# Volume per atom, density and formation energy in crystals that contain copper

This table covers 14 crystals that contain copper. It shows volume per atom, density and formation energy. Each value is an optPBE-vdW result from VASP 6.6.1.

| crystal | structure | volume per atom (Å³) | density (g/cm³) | formation energy (eV/atom) |
|---|---|---|---|---|
| LuCuO2 | R-3m | 15.0 | 7.5 | −2.570 |
| Ba3SrCu4O8 | Cm | 16.5 | 5.6 | −1.891 |
| ScIn2Cu3O6 | C2/m | 14.0 | 5.5 | −1.711 |
| MgCuAgSiSe4 | I-4 | 24.5 | 4.6 | −0.518 |
| In2Cu2TeS3 | C2 | 24.3 | 5.0 | −0.485 |
| BaCuSn3 | I4mm | 28.0 | 6.6 | −0.418 |
| InCuTeS | Cc | 26.6 | 5.3 | −0.405 |
| In2Cu2Te3S | C2 | 29.1 | 5.5 | −0.326 |
| BaAl3Cu | I4mm | 22.4 | 4.2 | −0.299 |
| CuAgHgSiSe4 | I-4 | 25.4 | 5.9 | −0.236 |
| Al3Cu2 | P-3m1 | 15.1 | 4.6 | −0.164 |
| TiCuW | P4/nmm | 15.0 | 10.9 | −0.131 |
| Cu4SiGeTe6 | Cm | 27.8 | 5.6 | −0.072 |
| InCu2Au | P4/mmm | 16.2 | 11.3 | −0.026 |

At the top of the range is In2Cu2Te3S, with the largest volume per atom: 29.1 Å³. At the bottom is ScIn2Cu3O6, with 14.0 Å³. In this table, volume per atom and formation energy show no clear relation.

Keep in mind one limit. These calculations cannot tell whether every crystal here can be made. Some of them exist only on paper.